# Crystals that contain phosphorus, calculated density, effective electron mass, minimum direct gap and effective hole mass

The table below lists the density, effective electron mass, minimum direct gap and effective hole mass of 11 crystals that contain phosphorus, calculated with PBE in the unnamed code.

| crystal | structure | density (g/cm³) | electron mass (mₑ) | minimum direct gap (eV) | hole mass (mₑ) |
|---|---|---|---|---|---|
| Al2B3P2N3 | Cm | 3.093 | 0.46 | 1.568 | 0.439 |
| Al5As3P2 | R3m | 3.124 | 0.34 | 2.030 | 0.305 |
| B4SbAs2P | Pmm2 | 5.003 | 0.30 | 0.818 | 0.261 |
| PbP2H5CI3 | Amm2 | 3.561 | 0.29 | 1.281 | 0.765 |
| GaAlP2 | Cm | 3.154 | 0.22 | 1.588 | 0.334 |
| Al6As3P2N | P31m | 3.225 | 0.17 | 0.718 | 0.319 |
| Al2GaIn2P5 | R3m | 3.667 | 0.12 | 0.992 | 0.239 |
| Al2In3P5 | R3m | 3.814 | 0.10 | 1.179 | 0.228 |
| Ga4InP5 | R3m | 4.150 | 0.09 | 0.949 | 0.234 |
| Ga4P3N | P-4m2 | 4.381 | 0.08 | 0.505 | 0.171 |
| Ga5As4P | R3m | 4.880 | 0.03 | 0.367 | 0.066 |

In most cases, the crystal with the higher density has the smaller minimum direct gap. An example that does not fit is Al2In3P5, whose density (3.814 g/cm³) is higher than that of Al6As3P2N (3.225 g/cm³), although its minimum direct gap (1.179 eV) is larger than that of Al6As3P2N (0.718 eV). The mean density is 3.346 g/cm³ among the 6 crystals that contain aluminium and 4.395 g/cm³ among all others.